# Results for crystals of space group P-3m1: Debye temperature, Young's modulus and density

For 15 crystals of space group P-3m1, the table shows Debye temperature, Young's modulus and density. These are results of SevenNet-0 calculations run in SevenNet.

| crystal | elastic Debye temperature (K) | Young's modulus (GPa) | density (g/cm³) |
|---|---|---|---|
| Ti2VCN2 | 681.0 | 270 | 5.36 |
| Ti2MoN3 | 581.2 | 247 | 6.61 |
| Zr2NbCN2 | 544.7 | 270 | 7.18 |
| VWN2 | 543.8 | 365 | 11.48 |
| LaScAl2O6 | 540.6 | 168 | 4.60 |
| La3TiAl2O9 | 491.8 | 187 | 6.37 |
| Zr2HfN3 | 473.8 | 261 | 9.22 |
| Sc3C2Br | 443.4 | 122 | 4.22 |
| Ba3V2CdO9 | 379.0 | 121 | 6.09 |
| Fe2Ni9Pt | 361.5 | 163 | 10.18 |
| YBiO3 | 278.3 | 89 | 7.76 |
| La2NbCrGe6 | 270.3 | 92 | 7.07 |
| Nb2Mn | 243.6 | 78 | 8.23 |
| Ti6AlSn | 239.3 | 49 | 5.17 |
| Pb2SeS | 179.5 | 54 | 7.63 |

In this set, the Young's modulus does not follow the density in any clear way. Zr2NbCN2 and La2NbCrGe6 have nearly the same density (7.18 g/cm³ and 7.07 g/cm³) but clearly different Young's modulus: 270 GPa against 92 GPa. Taking the 3 crystals that contain aluminium, the density averages 5.38 g/cm³, against 7.59 g/cm³ for the remainder.